All values of work function and density of states near the Fermi level in this table come from r2SCAN calculations performed with the unnamed plane-wave code on 17 films with (111) faces.

| crystal | crystal structure | film | work function (eV) | DOS within 0.2 eV of the Fermi level (states/eV per atom) |
|---|---|---|---|---|
| AcH2(111) | fluorite | 13.5 Å | 2.228 | 0.3 |
| LaPd3(111) | Cu3Au type | 9.8 Å | 3.465 | 0.3 |
| Th3Na(111) | Cu3Au type | 5.7 Å | 3.472 | 1.5 |
| ThTl3(111) | Cu3Au type | 5.5 Å | 3.545 | 1.0 |
| Nb2Mo9(111) | – | 10 Å, Nb at the surface | 3.557 | 0.9 |
| Th3Y(111) | Cu3Au type | 8.6 Å | 3.671 | 1.4 |
| Mo(111) | bcc | 9.9 Å | 4.036 | 0.7 |
| Al(111) | fcc | 16.3 Å | 4.078 | 0.4 |
| NbCd3(111) | Cu3Au type | 9.8 Å | 4.119 | 0.9 |
| Al2Ag3(111) | – | 12 Å, Al at the surface | 4.254 | 0.3 |
| Ag(111) | – | 12 Å, Ag at the surface | 4.511 | 0.3 |
| TaCo3(111) | Cu3Au type | 10.4 Å | 5.007 | 1.1 |
| Co(111) | fcc | 16.2 Å | 5.064 | 0.7 |
| MnPt3(111) | Cu3Au type | 11.3 Å | 5.143 | 0.8 |
| GdZrPt6(111) | – | 9 Å, Zr at the surface | 5.148 | 0.8 |
| Pd(111) | fcc | 11.4 Å | 5.223 | 2.1 |
| Ir(111) | fcc | 6.6 Å | 5.360 | 1.2 |

Despite nearly equal work function (3.465 eV for LaPd3(111), 3.472 eV for Th3Na(111)), these two crystals differ clearly in density of states near the Fermi level (0.3 states/eV per atom and 1.5 states/eV per atom). Here the work function and the density of states near the Fermi level appear to be largely unrelated. The 3 crystals that contain thorium have a mean density of states near the Fermi level of 1.3 states/eV per atom, compared with 0.8 states/eV per atom for the rest.